**Crystals of space group P2/m and their formation energies**

We ran PBE calculations in GPAW for 16 crystals of space group P2/m. The table shows the resulting formation energies. The mean atomic mass is taken from the formula. It is not a result of the calculations.

| crystal | formation energy (eV/atom) | mean atomic mass (u) |
|---|---|---|
| Mg3ZnCdO5 | -2.0187 | 33 |
| ZrTi2VC2N2 | -1.1653 | 36 |
| Ti8Si7Ge | -0.5142 | 41 |
| Ti4Si3Ge | -0.5049 | 44 |
| Na2LiAs3S6 | -0.3981 | 39 |
| Al3Ga3Fe2 | -0.2759 | 50 |
| BaZrAl4Si2Ge2 | -0.1929 | 54 |
| BaZrAl4Si4 | -0.1803 | 45 |
| Cu5Pt3 | -0.1157 | 113 |
| CoNiW2Si8 | -0.1091 | 59 |
| Ni3Ag3Au2Sn4 | -0.0308 | 114 |
| AlAgPt2Mo12 | -0.0108 | 105 |
| TiNb5 | 0.0024 | 85 |
| HfNb5 | 0.0328 | 107 |
| ZrNb5 | 0.0395 | 93 |
| NiCu2Ag | 0.1410 | 73 |

Compare the mean atomic mass and formation energy columns. Mostly, where the mean atomic mass is higher, the formation energy is higher too. Compare Cu5Pt3 (mean atomic mass 113 u, formation energy -0.1157 eV/atom) with NiCu2Ag (mean atomic mass 73 u, formation energy 0.1410 eV/atom). Cu5Pt3 has the higher mean atomic mass, yet the lower formation energy. Going down a group gives this series: TiNb5 0.0024 eV/atom, ZrNb5 0.0395 eV/atom, HfNb5 0.0328 eV/atom. The formation energy shows no steady rise or fall. Some of these crystals are known only on paper. These calculations do not tell us which ones can be made.